Values of lattice parameter a and formation energy obtained for crystals with the half-Heusler structure that contain gold

This section records the lattice parameter a and formation energy calculated for 6 crystals with the half-Heusler structure that contain gold. All values came from MS2 calculations carried out in GPAW 26.7.0.

\begin{tabular}{lrr}
\hline
crystal & a (Å) & formation energy (eV/atom) \\
\hline
ScAuSi & 6.152 & -0.6066 \\
HfGaAu & 6.193 & -0.5357 \\
TiGaAu & 6.031 & -0.4521 \\
ScAuSn & 6.434 & -0.8659 \\
ScAuGe & 6.215 & -0.7555 \\
ZrGaAu & 6.236 & -0.6347 \\
\hline
\end{tabular}

Of the crystals in the table, ScAuSn had the largest lattice parameter a, at 6.434 Å, and TiGaAu the smallest, at 6.031 Å. A smaller lattice parameter a was usually found in the crystals whose formation energy was higher. This tendency did not hold for HfGaAu and ScAuSi. Although HfGaAu had the higher formation energy (-0.5357 eV/atom against -0.6066 eV/atom), its lattice parameter a of 6.193 Å was larger than the 6.152 Å of ScAuSi. The series TiGaAu 6.031 Å, ZrGaAu 6.236 Å, HfGaAu 6.193 Å differed only in one element, taken from successive rows of the same group, yet the lattice parameter a went up at some steps and down at others.